The table lists the minimum optical phonon frequency and mean nearest-neighbour distance of 8 crystals that contain aluminium, calculated with PBEsol in the unnamed code.

```json
[
  {"crystal": "NbAlRhRu", "structure": "P4mm", "min. optical phonon at Γ (cm⁻¹)": 134, "mean nearest-neighbour distance (Å)": 2.6031},
  {"crystal": "AlGa3Bi3N", "structure": "Pmm2", "min. optical phonon at Γ (cm⁻¹)": -141, "mean nearest-neighbour distance (Å)": 2.4809},
  {"crystal": "GaAl3As4", "structure": "R3m", "min. optical phonon at Γ (cm⁻¹)": 52, "mean nearest-neighbour distance (Å)": 2.4547},
  {"crystal": "Sc3AlN4", "structure": "Cmmm", "min. optical phonon at Γ (cm⁻¹)": 178, "mean nearest-neighbour distance (Å)": 2.1657},
  {"crystal": "AlIn2SbN4", "structure": "I-4", "min. optical phonon at Γ (cm⁻¹)": 71, "mean nearest-neighbour distance (Å)": 2.0240},
  {"crystal": "AlGaIn2N4", "structure": "P2_1", "min. optical phonon at Γ (cm⁻¹)": 98, "mean nearest-neighbour distance (Å)": 1.9628},
  {"crystal": "Ti3AlN4", "structure": "P3m1", "min. optical phonon at Γ (cm⁻¹)": 118, "mean nearest-neighbour distance (Å)": 1.9330},
  {"crystal": "Al2Ga3N5", "structure": "Imm2", "min. optical phonon at Γ (cm⁻¹)": 131, "mean nearest-neighbour distance (Å)": 1.9120}
]
```

In this table, the minimum optical phonon frequency and the mean nearest-neighbour distance show no clear relation to each other. No crystal in the table has a mean nearest-neighbour distance above that of NbAlRhRu, which is 2.6031 Å, and none has one below that of Al2Ga3N5, which is 1.9120 Å.

The phonon frequencies in the table follow one convention: a negative number stands for an imaginary frequency, and an imaginary frequency means that the structure is unstable in this form.